### Computed density and volume per atom of crystals that contain cobalt

Here we have 10 crystals that contain cobalt, and the table gives their density and volume per atom as we calculate them with PBE in the unnamed plane-wave code. The mean atomic mass in the table doesn't come from the calculations. We get it straight from the formula.

| crystal | structure | density (g/cm³) | mean atomic mass (u) | volume per atom (Å³) |
|---|---|---|---|---|
| Co2Sn | P-6m2 | 8.18 | 78.9 | 16.0 |
| La2FeCo2C | Immm | 7.10 | 77.3 | 18.1 |
| Co3Ru2 | P-6m2 | 10.29 | 75.8 | 12.2 |
| Fe3Co2 | P-3m1 | 8.92 | 57.1 | 10.6 |
| Co2Si | P6/mmm | 7.41 | 48.7 | 10.9 |
| Co5RuSi6 | P4/mmm | 6.99 | 47.0 | 11.2 |
| Na3CoMo | Pm-3m | 1.86 | 44.8 | 39.9 |
| CoSi | WC type | 6.39 | 43.5 | 11.3 |
| CoSi2 | I4/mmm | 5.29 | 38.4 | 12.0 |
| CoH3 | Cu3Au type | 5.77 | 15.5 | 4.5 |

If we compare any two crystals, the one with the higher density most often has the higher mean atomic mass as well. Co3Ru2 breaks this: its density is 10.29 g/cm³ against 8.18 g/cm³ for Co2Sn, so it has the higher density, yet its mean atomic mass of 75.8 u is lower than the 78.9 u of Co2Sn. More room per atom explains it. Co2Sn has 16.0 Å³ per atom and Co3Ru2 has 12.2 Å³. With density equal to mean atomic mass over volume per atom, that is enough to make Co2Sn less dense, even though its atoms are heavier. If we scan the density column, Co3Ru2 comes out on top and Na3CoMo ends up at the bottom.